# Band gap, ionisation energy and electron affinity for a set of films that contain phosphorus

Here are 7 films that contain phosphorus with their band gap, ionisation energy and electron affinity. None of these numbers were measured. They come from WC calculations run in SIESTA 5.4.2. The crystal structures were relaxed beforehand with a different method, PBE.

| crystal | crystal structure | film | band gap (eV) | ionisation energy (eV) | electron affinity (eV) |
|---|---|---|---|---|---|
| VPO4(100) | I-4 | 5.2 Å | 0.67 | 5.64 | 4.97 |
| AlP(110) | zinc blende | 17.5 Å | 1.05 | 5.50 | 4.45 |
| ZnGeAsP(11-20) | R3m | 4.0 Å | 1.13 | 5.45 | 4.32 |
| GaBP2(11-20) | P3m1 | 3.5 Å | 1.23 | 5.51 | 4.27 |
| GaAlP2(11-20) | R3m | 7.8 Å | 1.28 | 5.43 | 4.15 |
| Al2Ga3P5(11-20) | R3m | 7.8 Å | 1.25 | 5.38 | 4.13 |
| Bi4PClO4(010) | C2/m | 3.9 Å | 1.12 | 4.57 | 3.44 |

- The ionisation energy ranges from 4.57 eV for Bi4PClO4(010) up to 5.64 eV for VPO4(100).
- Sort the crystals by electron affinity, and the ionisation energy mostly climbs along with it.
- Not every crystal fits. AlP(110) has a larger electron affinity than GaBP2(11-20), 4.45 eV against 4.27 eV. Yet its ionisation energy is lower, 5.50 eV against 5.51 eV.